### Calculated band gaps for crystals of space group R3m

The table lists the band gaps of 11 crystals of space group R3m, calculated with HSEsol in VASP. The crystal structures had been relaxed with r2SCAN before these calculations. The mean atomic mass is taken from the formula, so it is not an output of the calculations.

| crystal | mean atomic mass (u) | band gap (eV) |
|---|---|---|
| KNbO3 | 36.0 | 3.613 |
| AlGa4P5 | 46.1 | 2.161 |
| Zn5Se2S3 | 58.1 | 2.501 |
| SiGe3 | 61.5 | 0.920 |
| Na2Hf3Cl8 | 66.5 | 1.027 |
| Cd5Se2S3 | 81.6 | 1.492 |
| AlHgSbS | 95.3 | 0.313 |
| SbAs | 98.3 | 0.000 |
| GeSnTeSe | 99.5 | 0.606 |
| CsKGe2I6 | 107.9 | 1.445 |
| Hg5Se2S3 | 125.7 | 0.000 |

Crystals with a larger band gap mostly have a lower mean atomic mass. An exception is CsKGe2I6, whose band gap of 1.445 eV is larger than that of AlHgSbS (0.313 eV), while its mean atomic mass, 107.9 u, is higher than that of AlHgSbS, 95.3 u. Each step down the group in the series Zn5Se2S3 2.501 eV, Cd5Se2S3 1.492 eV, Hg5Se2S3 0.000 eV leads to a lower band gap.